For 6 crystals of space group P2_13, the lattice parameter a, density and formation energy were calculated with LDA using CP2K, and the results are collected in the following table.

```
crystal,a (Å),density (g/cm³),formation energy (eV/atom)
SnSO,5.68,6.03,-0.94
NiGe,4.60,8.94,-0.13
CoGe,4.52,9.43,-0.23
AlNi,4.51,6.20,-0.68
AlCo,4.49,6.31,-0.46
CoSi,4.35,7.02,-0.65
```

In these crystals, a higher density generally goes along with a higher formation energy. Comparing CoGe with NiGe shows a departure from the tendency: CoGe has the higher density (9.43 g/cm³ versus 8.94 g/cm³) but the lower formation energy (-0.23 eV/atom versus -0.13 eV/atom). Of the crystals listed, NiGe has the highest formation energy (-0.13 eV/atom), while the lowest formation energy belongs to SnSO (-0.94 eV/atom).